**Computed values for crystals that contain lead: effective electron mass and mean nearest-neighbour distance**

This table gives 6 crystals that contain lead and their effective electron mass and mean nearest-neighbour distance. All values come from r2SCAN calculations run in VASP.

```
crystal     structure  electron mass (mₑ)  mean nearest-neighbour distance (Å)
SnPb2Te2S          Cm               0.185                                 2.95
HgPbS2           P3m1               0.203                                 2.64
Cs2SnPbF6      P4/mmm               0.399                                 2.57
Zn2Hg2PbS5       Imm2               0.475                                 2.44
Ti4Pb2O9F2       C2/m               1.777                                 1.99
TaPbAsO6         P312               0.617                                 1.94
```

The mean nearest-neighbour distance and the effective electron mass tend to move in opposite directions. A larger mean nearest-neighbour distance usually goes with a smaller effective electron mass. Ti4Pb2O9F2 goes against this tendency when set beside TaPbAsO6. Its mean nearest-neighbour distance is larger (1.99 Å against 1.94 Å). Its effective electron mass is larger (1.777 mₑ against 0.617 mₑ).

Ti4Pb2O9F2 has the largest effective electron mass in the table (1.777 mₑ). The smallest belongs to SnPb2Te2S (0.185 mₑ). The table holds 3 crystals that contain sulfur. The mean effective electron mass is 0.288 mₑ for these and 0.931 mₑ for the rest.